### Table of change in volume per atom, maximum gap near the Fermi level and distance to the site's neighbours for gold-doped crystals

I calculated the change in volume per atom, maximum gap near the Fermi level and distance to the site's neighbours of 14 gold-doped crystals with PBEsol, using the unnamed code, and the values are collected in the table below.

| crystal | crystal structure | defect | change in volume (%) | max. gap near the Fermi level (eV) | mean distance to neighbours (Å) |
|---|---|---|---|---|---|
| TiO2 | I4_1/amd | Au-doped, cell of 30 atoms | 2.36 | 0.97 | 2.040 |
| MgIn4HgS8 | F-43m | Au-doped, cell of 56 atoms | −0.59 | 0.63 | 2.447 |
| Sn2Pb4Te5Se | P3m1 | Au-doped, cell of 36 atoms | −1.47 | 0.23 | 3.019 |
| ZnCd3SeS3 | Ima2 | Au-doped, cell of 32 atoms | 0.69 | 0.57 | 2.478 |
| ZnCdSi2As4 | I-4 | Au-doped, cell of 64 atoms | 0.30 | 0.56 | 2.513 |
| CdAs2 | I4_122 | Au-doped, cell of 24 atoms | 0.04 | 0.33 | 2.653 |
| ZnCu2SiSe4 | I-4 | Au-doped, cell of 32 atoms | 0.72 | 0.46 | 2.530 |
| BaNiO3 | P6_3mc | Au-doped, cell of 30 atoms | 3.60 | 0.91 | 2.002 |
| Mg2InSbN4 | Pmn2_1 | Au-doped, cell of 32 atoms | 1.22 | 0.25 | 2.268 |
| ZnSiO3 | R-3 | Au-doped, cell of 40 atoms | 2.58 | 1.79 | 2.141 |
| Zn2Cd2SeS3 | R3m | Au-doped, cell of 48 atoms | −0.89 | 0.51 | 2.448 |
| BiFeO3 | R3c | Au-doped, cell of 40 atoms | 2.13 | 0.29 | 2.190 |
| Mg2ZnO3 | P2/m | Au-doped, cell of 48 atoms | 1.97 | 0.79 | 2.282 |
| GaN | wurtzite | Au-doped, cell of 36 atoms | 1.81 | 0.79 | 2.160 |

There is a loose tendency for crystals with a larger distance to the site's neighbours to have a smaller maximum gap near the Fermi level. An exception I noticed is Au-doped ZnCd3SeS3: its distance to the site's neighbours of 2.478 Å is above the 2.190 Å of Au-doped BiFeO3, but its maximum gap near the Fermi level, 0.57 eV, is larger than the 0.29 eV I get for Au-doped BiFeO3. The spread in maximum gap near the Fermi level is set by Au-doped ZnSiO3, at 1.79 eV, and Au-doped Sn2Pb4Te5Se, at 0.23 eV. Take Au-doped ZnSiO3 and Au-doped GaN: the distance to the site's neighbours hardly differs (2.141 Å against 2.160 Å), while the maximum gap near the Fermi level goes from 1.79 eV to 0.79 eV.